### Calculated Fermi velocities of crystals that contain aluminium

The table below lists the Fermi velocities of 14 crystals that contain aluminium, calculated with optB88-vdW in VASP 6.6.1. The mean atomic mass requires no calculation. It is obtained from the formula of each crystal.

```
crystal    structure  mean atomic mass (u)  mean Fermi velocity (×10⁵ m/s)
AlAu2         I4/mmm                140.31                            11.7
AlCuAgPt        Pmmm                 98.37                             7.3
AlAg       CsCl type                 67.43                             9.6
Al2TeS        P4/mmm                 53.41                             8.5
LiAl2Ni      Heusler                 29.90                             9.4
AlAsPN          Pmm2                 36.72                             5.7
Al2CuRh         P3m1                 55.10                             5.5
TiAlNi2      Heusler                 48.06                             3.0
Al3Cu     Cu3Au type                 36.12                            12.5
AlPt3     Cu3Au type                153.06                             3.8
TiAl2Ag         P3m1                 52.43                             2.3
HfAlNi2      Heusler                 80.71                             3.9
AlBPN           Pmm2                 20.69                             7.9
AlNiCu2         P2/m                 53.19                             5.5
```

The highest Fermi velocity in the table belongs to Al3Cu, at 12.5 ×10⁵ m/s, while the lowest is that of TiAl2Ag, at 2.3 ×10⁵ m/s. No clear connection between the Fermi velocity and the mean atomic mass can be discerned in these data.